GPAW calculations with PBE supplied the band gaps of the 10 crystals that contain selenium tabulated below. Structural relaxation preceded these calculations and was done with PBEsol. Mean atomic masses in the table come directly from the formulas, not from the calculations.

| crystal | band gap (eV) | mean atomic mass (u) |
|---|---|---|
| Mg3ZnCd2Se3S3 (P31m) | 1.64 | 58 |
| Zr2AuSe4 (spinel) | 0.00 | 99 |
| Li3AgSe2 (Cmme) | 1.21 | 48 |
| Pb4SeS3 (I4/mmm) | 0.26 | 125 |
| MgCdSe2 (I-42d) | 1.57 | 74 |
| BaTeSe (Cc) | 0.42 | 115 |
| ScTlSeS (P2_1/m) | 0.55 | 90 |
| GaInSe3 (C2/m) | 0.00 | 84 |
| NiSbSe4 (P2/m) | 0.00 | 83 |
| Zn4TeSe3 (Cm) | 0.93 | 78 |

Crystals with a larger band gap tend to have a lower mean atomic mass. BaTeSe runs against this tendency: its band gap of 0.42 eV is larger than that of GaInSe3 (0.00 eV), yet its mean atomic mass, 115 u, is higher than the 84 u of GaInSe3. Another exception is formed by Pb4SeS3 and Zr2AuSe4, since Pb4SeS3 combines the larger band gap (0.26 eV, versus 0.00 eV for Zr2AuSe4) with a mean atomic mass that is higher (125 u, versus 99 u).